**A comparison of elastic constant C12 and density in elemental crystals**

The table below lists the elastic constant C12 and density of 8 elemental crystals, calculated with EAM in LAMMPS.

```
crystal        C12 (GPa)  density (g/cm³)
Zr (fcc)            81.9            6.511
Ti (fcc)            87.8            4.433
Ag (P6_3/mmc)       92.6           10.439
Ag (hcp)            92.9           10.538
Au (hcp)           155.8           19.203
Pt (hcp)           248.2           21.489
Re (hcp)           299.7           21.021
Ru (hcp)           325.0           12.358
```

With a density of 21.489 g/cm³, Pt stands at the top of the set. Ti stands at the bottom, with 4.433 g/cm³. For most pairs of crystals in the table, the one with the higher elastic constant C12 also has the higher density. An exception is Ru. Its elastic constant C12 (325.0 GPa) is higher than that of Pt (248.2 GPa), yet its density, 12.358 g/cm³, is lower than the 21.489 g/cm³ of Pt.